A table of calculated formation energy, density and Fermi velocity for crystals that contain cobalt

We calculated the formation energy, density and Fermi velocity of 19 crystals that contain cobalt with AM05, using VASP 6.6.1, and collected the results in the table below. The mean atomic mass in the table was obtained directly from the formula and not from the calculations.

| crystal | structure | formation energy (eV/atom) | density (g/cm³) | mean atomic mass (u) | mean Fermi velocity (×10⁵ m/s) |
|---|---|---|---|---|---|
| Fe2CoSi | F-43m | -0.45 | 7.84 | 49.68 | 3.78 |
| TaAlCo2 | P4/mmm | -0.41 | 10.88 | 81.45 | 3.74 |
| Co2SiGe | P4/mmm | -0.38 | 8.11 | 54.65 | 3.38 |
| AlCoAgPt | F-43m | -0.19 | 11.70 | 97.22 | 3.11 |
| GaFe2Co | F-43m | -0.19 | 8.95 | 60.09 | 2.48 |
| AlCo2Mo | Cmmm | -0.17 | 8.27 | 60.20 | 2.74 |
| CoNiB2 | P4/mmm | -0.12 | 7.65 | 34.81 | 3.37 |
| TaCo2Mo | Cmmm | -0.06 | 12.61 | 98.69 | 3.94 |
| NbCo2Mo | Cmmm | -0.04 | 9.85 | 76.68 | 4.03 |
| In2Co | P4/mmm | -0.02 | 8.49 | 96.19 | 4.77 |
| Fe2CoSn | F-43m | -0.01 | 9.45 | 72.33 | 3.26 |
| Co2WMo | Cmmm | 0.00 | 13.16 | 99.41 | 4.80 |
| CoCu3 | R-3m | 0.08 | 9.37 | 62.39 | 4.18 |
| MnCoNi2 | F-43m | 0.11 | 8.83 | 57.81 | 1.37 |
| MnCoAgGe | F-43m | 0.20 | 9.10 | 73.59 | 3.46 |
| CoNi2Ru | F-43m | 0.27 | 10.18 | 69.35 | 1.51 |
| Fe2CoPb | F-43m | 0.36 | 11.63 | 94.46 | 3.04 |
| CoMo2 | fluorite | 0.69 | 9.21 | 83.61 | 3.37 |
| CoNiC2 | P4/mmm | 1.22 | 7.77 | 35.41 | 3.88 |

The formation energy ranged from -0.45 eV/atom for Fe2CoSi to 1.22 eV/atom for CoNiC2. The values gave no indication of a clear link between the mean atomic mass and the formation energy.